Calculated band gaps of crystals of space group P3m1

Listed below are the calculated band gaps of 11 crystals of space group P3m1. The calculations were done with PBEsol+SOC in GPAW. We did not relax the structures again. They had already been relaxed with PBE. No calculation is needed for the mean atomic mass, which follows from the formula.

| crystal | band gap (eV) | mean atomic mass (u) |
|---|---|---|
| AlBN2 | 3.849 | 16.5 |
| AlB2P2N | 0.000 | 20.8 |
| Si5C | 0.000 | 25.4 |
| AlB2AsP2 | 0.429 | 30.9 |
| Ga2B3SbN6 | 0.000 | 31.5 |
| ScGaN2 | 2.018 | 35.7 |
| InBN2 | 0.291 | 38.4 |
| AlB2SbP2 | 0.377 | 38.7 |
| Si5Sn | 0.000 | 43.2 |
| YGaN2 | 0.800 | 46.7 |
| GaInN2 | 0.182 | 53.1 |

No clear trend links the band gap to the mean atomic mass in this table.